Table of defect formation energy, outward shift of the neighbours and maximum shift of a host atom for point defects in crystals that contain indium

The following defect formation energy, outward shift of the neighbours and maximum shift of a host atom of 16 point defects in crystals that contain indium were calculated with the unnamed code at the PBEsol level.

| crystal | crystal structure | defect | defect formation energy (eV) | mean outward shift of neighbours (Å) | max. shift of a host atom (Å) |
|---|---|---|---|---|---|
| In3AsP2 | P3m1 | As-on-In antisite (next to 3 As and 1 P), cell of 24 atoms | 1.596 | −0.02 | 0.026 |
| GaInAsN | R3m | As-on-Ga antisite, cell of 28 atoms | 1.876 | 0.01 | 0.066 |
| YSc2In2N5 | C2/m | In-on-Sc antisite, cell of 30 atoms | 4.420 | 0.06 | 0.073 |
| AlIn3P4 | P-43m | Al-on-In antisite, cell of 32 atoms | −0.679 | −0.14 | 0.140 |
| InN | rock salt | In vacancy, cell of 31 atoms | 4.320 | 0.16 | 0.156 |
| InBP2 | R3m | P-on-In antisite, cell of 28 atoms | −0.646 | −0.05 | 0.168 |
| La2InNi2 | P4/mbm | Ni-on-In antisite, cell of 30 atoms | 1.399 | −0.07 | 0.180 |
| InCl | Cmcm | In vacancy, cell of 23 atoms | 0.678 | 0.11 | 0.189 |
| GaInTe2 | – | In-on-Te antisite (next to 3 Ga), sheet, cell of 36 atoms | 2.039 | 0.14 | 0.192 |
| InCu3O2 | R-3m | Cu vacancy, cell of 23 atoms | 0.129 | 0.04 | 0.290 |
| In4BSb3As2 | R3m | In vacancy (next to 1 As and 3 Sb), cell of 29 atoms | 1.099 | −0.47 | 0.486 |
| GaIn5SbAs5 | P3m1 | In vacancy (site 1 of 5), cell of 47 atoms | 2.399 | −0.34 | 0.532 |
| Ga2InP3 | P6_3mc | Ga vacancy (site 1 of 2), cell of 35 atoms | 4.073 | −0.26 | 0.686 |
| AlIn6As7 | Cm | As vacancy (site 5 of 7), cell of 27 atoms | 2.325 | −0.25 | 0.689 |
| InAgS2 | Fdd2 | S vacancy, −1% biaxial strain in the (110) plane, cell of 31 atoms | 1.907 | −0.61 | 0.895 |
| InTe | – | In vacancy, sheet, cell of 35 atoms | 1.425 | −0.77 | 1.344 |

Among these crystals, the largest outward shift of the neighbours belongs to the In vacancy in InN and the smallest outward shift of the neighbours to the In vacancy in InTe. A larger maximum shift of a host atom generally goes with a smaller outward shift of the neighbours across these crystals. The tendency does not hold for the In-on-Te antisite in GaInTe2 and the As-on-In antisite in In3AsP2. With a larger maximum shift of a host atom (0.192 Å against 0.026 Å), the In-on-Te antisite in GaInTe2 still has a larger outward shift of the neighbours (0.14 Å against −0.02 Å). The same deviation occurs for the Cu vacancy in InCu3O2 and the Al-on-In antisite in AlIn3P4. With a maximum shift of a host atom of 0.290 Å against 0.140 Å, the Cu vacancy in InCu3O2 has the larger maximum shift of a host atom, while its outward shift of the neighbours (0.04 Å) is larger than that of the Al-on-In antisite in AlIn3P4 (−0.14 Å). The 3 crystals that contain nitrogen have a mean outward shift of the neighbours of 0.08 Å, the others one of −0.21 Å.